**A survey of substitution energy and density of states near the Fermi level in indium-doped crystals**

The table summarizes PBEsol results from VASP for the substitution energy and density of states near the Fermi level of 17 indium-doped crystals.

```
crystal    crystal structure                      defect  substitution energy (eV)  DOS within 0.4 eV of the Fermi level (states/eV per atom)
GeSn2C                   R3m  In-doped, cell of 28 atoms                      −0.4                                                       0.18
MgCu4Sn                F-43m  In-doped, cell of 24 atoms                       0.8                                                       0.18
CaBe2Ge2              P4/nmm  In-doped, cell of 30 atoms                       1.2                                                       0.18
MgScB4                  Pmmm  In-doped, cell of 24 atoms                       1.9                                                       0.21
TiTaSi4                 F222  In-doped, cell of 36 atoms                       1.8                                                       0.27
SrAl4                 I4/mmm  In-doped, cell of 25 atoms                       0.0                                                       0.29
HfVO4                   Cmmm  In-doped, cell of 24 atoms                       5.7                                                       0.34
TaMo3N4                P-3m1  In-doped, cell of 32 atoms                       3.2                                                       0.34
Nb2AlC              P6_3/mmc  In-doped, cell of 32 atoms                       0.4                                                       0.37
LaYZn5Pd5               P3m1  In-doped, cell of 36 atoms                       0.3                                                       0.43
RhIr3O8                 Cmmm  In-doped, cell of 24 atoms                      −1.0                                                       0.49
ThCoSn                 P-62m  In-doped, cell of 27 atoms                       0.5                                                       0.53
Sn                    I4/mmm  In-doped, cell of 32 atoms                       0.1                                                       0.55
CaHg               CsCl type  In-doped, cell of 32 atoms                       0.2                                                       0.58
Y5Si3               P6_3/mcm  In-doped, cell of 32 atoms                       1.1                                                       0.71
Ta6SiGe                 Pm-3  In-doped, cell of 32 atoms                       1.5                                                       0.90
Ti3Sb                  Pm-3n  In-doped, cell of 32 atoms                       1.1                                                       1.47
```

At one end of the range sits In-doped HfVO4, with a substitution energy of 5.7 eV. At the other end is In-doped RhIr3O8, with −1.0 eV. For these crystals, the substitution energy and the density of states near the Fermi level appear to vary independently of each other. The defects are neutral, and their energies refer to atoms exchanged with the pure elements.